### Effective hole mass and band gap in a set of crystals of four elements

This table covers effective hole mass and band gap for 10 crystals of four elements. The numbers come from calculations. They were run in VASP with r2SCAN+rVV10. The mean atomic mass comes straight from the chemical formula. It is not part of the calculations.

| crystal | mean atomic mass (u) | hole mass (mₑ) | band gap (eV) |
|---|---|---|---|
| GeSnSb4Te8 (C2/m) | 121 | 0.1 | 0.334 |
| WMo3Te6Se2 (P3m1) | 116 | 0.7 | 0.376 |
| Bi4Sb2Te8S (C2/m) | 142 | 0.2 | 0.408 |
| SnBiSbTe4 (R-3m) | 137 | 0.2 | 0.540 |
| Mo4Te4Se3S (Cm) | 97 | 1.6 | 0.655 |
| WMoTe2Se2 (P3m1) | 115 | 1.1 | 0.854 |
| ZrSnSe3S (P3m1) | 80 | 1.1 | 0.862 |
| WMoTeSe3 (Cm) | 107 | 1.0 | 0.934 |
| GaB2PN2 (Amm2) | 25 | 0.7 | 1.215 |
| Mg5CdPb6O12 (I4mm) | 70 | 1.4 | 1.565 |

Mg5CdPb6O12 has the largest band gap in the table, at 1.565 eV. GeSnSb4Te8 has the smallest, at 0.334 eV. The mean atomic mass tends to go against the band gap. Crystals whose band gap is larger mostly have a mean atomic mass that is lower. Not every pair fits. Bi4Sb2Te8S has the larger band gap, 0.408 eV compared with 0.334 eV for GeSnSb4Te8. Its mean atomic mass, 142 u, is higher than the 121 u of GeSnSb4Te8. The same kind of exception appears with SnBiSbTe4 and WMo3Te6Se2. SnBiSbTe4 has the larger band gap of the two. It has 0.540 eV, and WMo3Te6Se2 has 0.376 eV. The mean atomic mass of SnBiSbTe4 is nonetheless higher. SnBiSbTe4 has 137 u, and WMo3Te6Se2 has 116 u. 7 of the crystals contain tellurium. Their mean band gap is 0.586 eV. For the others it is 1.214 eV.